Each of the 11 crystals of 5 elements in the table has its density and effective hole mass from a calculation with PBEsol, run in VASP 6.6.1.

\begin{tabular}{lrrr}
\hline
crystal & structure & density (g/cm³) & hole mass (mₑ) \\
\hline
Al2GaIn3As4P2 & Pm & 4.69 & 0.112 \\
Mg3Cd5Hg2Se8S2 & Pm & 5.32 & 0.174 \\
Al3GaAg4Te4Se4 & C2 & 5.43 & 0.216 \\
Mg4Zn2CdHgS8 & Cm & 3.72 & 0.399 \\
Sc6Al3Ga2InN12 & P-1 & 5.18 & 0.630 \\
CaZrTiPbO6 & P4mm & 6.15 & 0.807 \\
Mg2GaAgSe2S2 & Pmn2\_1 & 3.97 & 0.923 \\
BaSrHfSnO6 & P4/nmm & 7.38 & 1.239 \\
KNa2Ti2AgO6 & C2 & 3.86 & 2.012 \\
HfW2SnN4O4 & Cm & 7.91 & 2.495 \\
YNbSiGeO8 & I-4m2 & 4.97 & 2.896 \\
\hline
\end{tabular}

In this table, the effective hole mass and the density show no clear relation.